## Table: minimum direct gaps of crystals that contain indium

The table below lists the minimum direct gaps of 9 crystals that contain indium, calculated with PBEsol in Quantum ESPRESSO. Before these calculations, all structures were relaxed using PBE. The mean atomic mass needs no calculation, since it follows from the formula alone.

```
crystal    structure  mean atomic mass (u)  minimum direct gap (eV)
Al7InP4N4         Cm                  30.2                     0.31
GaInCdO4         R3m                  51.6                     0.52
InBN2            R3m                  38.4                     0.75
ScIn3O6        P-3m1                  48.5                     1.16
Sc4InN5         R-3m                  36.5                     1.36
AlIn3O6           R3                  46.7                     1.64
AlInO3          R-3c                  38.0                     1.91
ScInO3          C2/m                  41.6                     2.72
Sc3InO6           R3                  34.6                     3.75
```

The largest minimum direct gap here is that of Sc3InO6, 3.75 eV, and the smallest is found for Al7InP4N4, 0.31 eV. The mean atomic mass and the minimum direct gap do not appear to be related in any clear way for these crystals. For the 4 crystals that contain scandium, the mean minimum direct gap comes to 2.25 eV. For all other crystals it is 1.03 eV.